Defect formation energy and gap between filled and empty levels for a set of tellurium interstitials

This table covers 16 tellurium interstitials. Its columns show the defect formation energy and gap between filled and empty levels. Each value is the result of a calculation with PBE, done in VASP 6.6.1.

```
crystal     crystal structure                                                                        defect  defect formation energy (eV)  gap between filled and empty levels (eV)
Zn2TeSe                  P3m1                                             Te interstitial, cell of 37 atoms                         2.349                                       0.3
ZnTe                    I-4m2    Te interstitial, +1.2% biaxial strain in the (001) plane, cell of 33 atoms                         2.356                                       0.8
Mg3CdTe4                P-43m                                             Te interstitial, cell of 33 atoms                         1.475                                       1.4
CdTe              zinc blende                                             Te interstitial, cell of 33 atoms                         2.627                                       0.4
Ge4TeSe2S                 R3m                                             Te interstitial, cell of 33 atoms                         1.845                                       0.4
Cd2TeS                  P-4m2                                             Te interstitial, cell of 33 atoms                         1.341                                       0.4
ZnCdHgTe3                Imm2                                             Te interstitial, cell of 31 atoms                         1.542                                       0.1
Mg8TeSe3S4               P3m1                                             Te interstitial, cell of 49 atoms                         1.791                                       1.6
Ge2TeS                     Cm                                             Te interstitial, cell of 37 atoms                         1.917                                       0.0
Na2Te            antifluorite                                             Te interstitial, cell of 25 atoms                         1.389                                       1.2
NaAgTe                 P4/nmm                                             Te interstitial, cell of 25 atoms                         1.730                                       0.2
GeSb4Te7                P-3m1                                             Te interstitial, cell of 37 atoms                         1.343                                       0.3
ZnCdTe2                  P3m1                                             Te interstitial, cell of 37 atoms                         1.560                                       0.5
MgZnTeSe                 P3m1                                             Te interstitial, cell of 37 atoms                         1.243                                       0.7
Zn3TeSeS                 P3m1                                             Te interstitial, cell of 37 atoms                         2.421                                       0.5
MgTe                   Cmc2_1  Te interstitial, +1.5% biaxial strain in the (10-10) plane, cell of 33 atoms                         2.980                                       1.7
```

Does the defect formation energy follow the gap between filled and empty levels here? Not in any clear way. The gap between filled and empty levels ranges from 0.0 eV for the Te interstitial in Ge2TeS up to 1.7 eV for the Te interstitial in MgTe.

Two points about the defects. They are neutral, and their energies are for atoms exchanged with the pure elements.